# On the volume per atom and density of crystals with the zinc-blende structure

Calculated values of the volume per atom and density are given below for 10 crystals with the zinc-blende structure. They were obtained with PBEsol, using VASP 6.6.1.

```
crystal,volume per atom (Å³),density (g/cm³)
GaBi,31.8,7.3
TiSe,23.2,4.5
BeTe,22.1,5.1
WSi,21.1,8.3
TiP,20.7,3.2
CaO,17.5,2.7
NaF,16.5,2.1
WC,12.7,12.8
RuN,11.4,8.4
LiF,10.0,2.2
```

At one end of the range lies GaBi, with a volume per atom of 31.8 Å³, and at the other end lies LiF, with a volume per atom of 10.0 Å³. No clear relation between the density and the volume per atom can be discerned in this table. Density is given by the mean atomic mass over the volume per atom. If the mass is expressed in u and the volume in Å³, a factor of 1.6605 converts the result to g/cm³. Although WSi and RuN hardly differ in the density, at 8.3 g/cm³ and 8.4 g/cm³, a clear difference is seen in the volume per atom, at 21.1 Å³ and 11.4 Å³.